Crystals of three elements, transverse speed of sound, minimum optical phonon frequency, maximum zone-centre phonon frequency without LO shift and Poisson's ratio

The data set covers 16 crystals of three elements. For each of them the table gives the transverse speed of sound, minimum optical phonon frequency, maximum zone-centre phonon frequency without LO shift and Poisson's ratio, calculated with PET-OMat-S in UPET.

| crystal | structure | transverse speed of sound (km/s) | min. optical phonon at Γ (cm⁻¹) | max. phonon at Γ, no LO shift (cm⁻¹) | Poisson's ratio |
|---|---|---|---|---|---|
| Zn5Te4Se | R3m | 1.97 | 28.03 | 210 | 0.298 |
| Cu2AgPt | Pmm2 | 1.89 | 84.22 | 220 | 0.357 |
| MnRhSb6 | C2/m | 2.42 | 60.51 | 249 | 0.219 |
| Co4Ni5Cu3 | Pmm2 | 2.91 | 101.66 | 275 | 0.319 |
| Fe3Ni2Pd | C2/m | 2.62 | 82.79 | 279 | 0.328 |
| Mn4FeCo3 | P4/mmm | 3.42 | 106.91 | 302 | 0.261 |
| NaZrS2 | R3m | 2.87 | 124.29 | 328 | 0.279 |
| Nb2AgRu3 | R-3m | 2.76 | −85.23 | 335 | 0.337 |
| ScNbSi2 | Amm2 | 2.84 | 90.66 | 362 | 0.345 |
| ZrPdSi2 | Pmc2_1 | 2.70 | 70.29 | 417 | 0.340 |
| Zr3HfN4 | P-6m2 | 4.00 | 53.08 | 623 | 0.251 |
| Ta5W2C7 | R-3m | 3.39 | 47.45 | 660 | 0.279 |
| TiIn3C3 | P6_3/mmc | 2.12 | −296.12 | 683 | 0.361 |
| Ge5SnN8 | I-4 | 3.77 | 106.54 | 808 | 0.287 |
| Fe2WB4 | Immm | 4.17 | 146.57 | 812 | 0.260 |
| Si3SnO8 | Immm | 5.27 | −137.21 | 883 | 0.250 |

As a rule, the transverse speed of sound is higher where the maximum zone-centre phonon frequency without LO shift is higher, though not in every case. Against this tendency, the transverse speed of sound of TiIn3C3 (2.12 km/s) is lower than that of Co4Ni5Cu3 (2.91 km/s), although TiIn3C3 has a higher maximum zone-centre phonon frequency without LO shift (683 cm⁻¹ against 275 cm⁻¹). In this table Si3SnO8 reaches the highest transverse speed of sound, 5.27 km/s, while Cu2AgPt has the lowest transverse speed of sound, 1.89 km/s.

I list imaginary phonon frequencies as negative numbers. Where one appears, the structure is not stable in the form given.